This memo covers 13 crystals of two elements. Their density, Young's modulus and volume per atom were calculated with SevenNet using SevenNet-0, and the results are tabulated below.

| crystal | density (g/cm³) | Young's modulus (GPa) | volume per atom (Å³) |
|---|---|---|---|
| FePd (NiAs type) | 9.64 | 126 | 13.98 |
| Ag5Hg4 (I4/mmm) | 12.11 | 13 | 20.44 |
| Fe3Co7 (Amm2) | 8.77 | 142 | 10.99 |
| MnPd (P4/mmm) | 8.77 | 63 | 15.28 |
| PdPt3 (Cu3Au type) | 18.36 | 136 | 15.64 |
| Fe5Ni (Cmmm) | 8.21 | 127 | 11.39 |
| PtAs2 (Pa-3) | 10.30 | 74 | 18.54 |
| Th2Al (I4/mcm) | 9.63 | 45 | 28.21 |
| NbN (I4_1md) | 8.01 | 375 | 11.08 |
| HfO2 (fluorite) | 10.70 | 276 | 10.89 |
| ThSn3 (Cu3Au type) | 9.06 | 30 | 26.96 |
| GaAs (rock salt) | 6.25 | 82 | 19.22 |
| Al5Ag2 (R-3m) | 4.92 | 59 | 16.90 |

A higher Young's modulus tends to go with a smaller volume per atom, although not in every case. PdPt3 and FePd are an exception: the Young's modulus of PdPt3 is higher (136 GPa against 126 GPa), but its volume per atom of 15.64 Å³ is larger than that of FePd (13.98 Å³). The highest Young's modulus belongs to NbN (375 GPa) and the lowest to Ag5Hg4 (13 GPa).